This table collects our PBEsol results for the mean nearest-neighbour distance and work function of 13 films with (010) faces that contain silicon. We run all calculations in VASP 6.6.1.

```
crystal         crystal structure                     film  mean nearest-neighbour distance (Å)  work function (eV)
Si4GeC3(010)                   Cm                    4.8 Å                                 1.91               5.032
Ni2SiGe(010)               Pmc2_1                   16.9 Å                                 2.28               4.470
Ni2PtSi3(010)                   –  10 Å, Pt at the surface                                 2.33               5.063
PdSi(010)                    Pnma                    6.9 Å                                 2.37               4.709
PdPtSi2(010)               Pmc2_1                    6.0 Å                                 2.37               4.938
PdPtSi(010)                  C2/m                    3.9 Å                                 2.39               5.197
ZrWSi2(010)                Pmc2_1                    5.0 Å                                 2.51               4.056
TiWSi4(010)                  Amm2                    8.4 Å                                 2.52               4.667
NbWSi4(010)                P2_1/m                    4.6 Å                                 2.54               4.286
ZrWSi(010)                   Ima2                   12.5 Å                                 2.57               3.474
Al2WMoSi2(010)                  –   8 Å, Al at the surface                                 2.59               3.322
WMoSi2Ge2(010)                  –   8 Å, Ge at the surface                                 2.60               4.428
TiWSi2(010)                     –    8 Å, W at the surface                                 2.62               4.365
```

As a tendency, the table pairs a larger work function with a smaller mean nearest-neighbour distance. PdPtSi(010) and Ni2SiGe(010) go against this tendency: PdPtSi(010) has the larger work function (5.197 eV against 4.470 eV), yet its mean nearest-neighbour distance is larger, 2.39 Å against 2.28 Å.

The comparison of WMoSi2Ge2(010) with ZrWSi2(010) gives a further exception. Although WMoSi2Ge2(010) has the larger work function, with 4.428 eV against 4.056 eV, its mean nearest-neighbour distance (2.60 Å) is larger than the value for ZrWSi2(010) (2.51 Å). TiWSi2(010) has the largest mean nearest-neighbour distance in the table, 2.62 Å, and Si4GeC3(010) has the smallest mean nearest-neighbour distance, 1.91 Å.